**Table of minimum direct gaps for crystals of three elements**

Calculations with PBEsol in GPAW gave the minimum direct gaps of 8 crystals of three elements, which are collected in the table below. Before these calculations, the structures had been relaxed using r2SCAN. The mean atomic mass given in the table was not a result of the calculations but followed from the chemical formula.

| crystal | structure | minimum direct gap (eV) | mean atomic mass (u) |
|---|---|---|---|
| PbZrO3 | Pbam | 2.7 | 69.28 |
| Hf3GeO8 | Pmmm | 1.4 | 61.34 |
| CaHf2O5 | Cmcm | 4.7 | 59.63 |
| BeGeAs2 | I-42d | 1.0 | 57.87 |
| In3BN4 | Pm | 0.2 | 51.41 |
| Na3BiO4 | P2/c | 1.2 | 42.74 |
| SiGeO4 | P2_1 | 4.7 | 27.45 |
| TiSi2O6 | C2 | 4.2 | 22.23 |

The values did not reveal any clear connection between the mean atomic mass and the minimum direct gap.